All change in volume per atom and distance to the site's neighbours values for the 15 point defects in crystals that contain oxygen below were calculated in UPET at the PET-OMAD-S+D3(BJ) level.

| crystal | crystal structure | defect | change in volume (%) | mean distance to neighbours (Å) |
|---|---|---|---|---|
| BaSrO2 | C2/m | 11.1% La, −3.6% biaxial strain in the (11-20) plane | 0.093 | 2.517 |
| Mg2ZnCdO4 | P3m1 | 6.25% Cl | 3.904 | 2.352 |
| MgZnO2 | R3m | La-doped, cell of 32 atoms | 4.637 | 2.270 |
| SnO2 | I4_1/amd | Bi-doped, cell of 30 atoms | 2.624 | 2.185 |
| Bi2SiO5 | Cmc2_1 | Se-doped, cell of 32 atoms | 4.937 | 2.173 |
| Sc2CdO4 | R3m | In-doped, cell of 28 atoms | −0.281 | 2.089 |
| ZrHfO4 | Cmmm | 12.5% Ga | −1.071 | 2.017 |
| GeSn3O8 | Cmmm | Ga-doped, cell of 24 atoms | −1.819 | 1.997 |
| ZnIn2O4 | spinel | 25% Ge | −2.633 | 1.996 |
| Ta2O5 | C2/c | Cu-doped, cell of 42 atoms | −1.543 | 1.919 |
| GaInO3 | R-3 | 12.5% Si | −1.149 | 1.832 |
| SrTiO3 | cubic perovskite | Si-doped, cell of 40 atoms | −2.195 | 1.828 |
| Cu2O | Pn-3m | 25% N | −0.666 | 1.790 |
| KBi2SbO6 | R3 | P-doped, cell of 40 atoms | −3.983 | 1.749 |
| AlGa3O6 | Cm | Si-doped, cell of 30 atoms | −0.573 | 1.662 |

The distance to the site's neighbours ranges from 1.662 Å for Si-doped AlGa3O6 up to 2.517 Å for BaSrO2 with 11.1% La. There is a general tendency for the distance to the site's neighbours to be larger in crystals whose change in volume per atom is larger. The tendency does not hold for every pair. Si-doped AlGa3O6 has the larger change in volume per atom (−0.573 % against −2.633 % for ZnIn2O4 with 25% Ge), yet its distance to the site's neighbours of 1.662 Å is smaller than that of ZnIn2O4 with 25% Ge, at 1.996 Å. The comparison of Se-doped Bi2SiO5 with BaSrO2 with 11.1% La yields an exception too, because the change in volume per atom of Se-doped Bi2SiO5 is larger (4.937 % against 0.093 %) and yet its distance to the site's neighbours is smaller, 2.173 Å as opposed to 2.517 Å for BaSrO2 with 11.1% La. Taken separately, the 3 crystals that contain zinc average 2.206 Å in distance to the site's neighbours, and the rest average 1.980 Å.